# Worked example: the density, volume per atom and density of states near the Fermi level of crystals that contain hafnium

Here we look at 17 crystals that contain hafnium. Their density, volume per atom and density of states near the Fermi level, as listed below, are results of calculations with PBEsol, performed in Quantum ESPRESSO.

```
crystal            density (g/cm³)  volume per atom (Å³)  DOS within 0.2 eV of the Fermi level (states/eV per atom)
Hf2Ta3N5 (R-3m)             14.907                  10.8                                                      0.399
Hf2TaNbN4 (P-6m2)           13.116                  10.9                                                      0.341
HfTa2NbC4 (R3m)             12.572                  11.2                                                      0.292
Hf3Ge2 (P4/mbm)             12.341                  18.3                                                      0.681
ZrHfWC (P-6m2)              12.072                  16.0                                                      0.885
HfTiN2 (C2/m)               10.107                  10.4                                                      0.391
HfTiCN (R3m)                 9.745                  10.8                                                      0.294
ZrHf2Al (Pmm2)               9.709                  20.3                                                      0.886
ZrHfNb2N4 (Pmm2)             9.677                  11.0                                                      0.365
HfTiC2 (Pmmn)                9.348                  11.1                                                      0.148
HfPdSiP (P4/nmm)             9.234                  15.5                                                      0.577
Zr4HfN5 (I4/mmm)             8.695                  11.7                                                      0.323
ZrHfAlCu (F-43m)             8.506                  17.6                                                      1.609
HfTiSiGe (Pmm2)              8.336                  16.3                                                      0.538
HfTiSiC (Pmn2_1)             8.212                  13.5                                                      0.344
HfVS4 (P-4m2)                5.521                  17.9                                                      0.529
HfCuF6 (P-1)                 4.696                  15.7                                                      0.819
```

In most cases, a crystal whose density of states near the Fermi level is higher also has a volume per atom that is larger. The tendency does not hold for every pair. Compare HfTiN2 and HfTa2NbC4: HfTiN2 has the higher density of states near the Fermi level (0.391 states/eV per atom against 0.292 states/eV per atom), while its volume per atom is smaller (10.4 Å³ against 11.2 Å³). The crystals ZrHfWC and ZrHf2Al agree closely in density of states near the Fermi level (0.885 states/eV per atom against 0.886 states/eV per atom) but differ markedly in volume per atom (16.0 Å³ against 20.3 Å³). The 6 crystals that contain nitrogen have a mean volume per atom of 10.9 Å³, while the others have a mean of 15.8 Å³.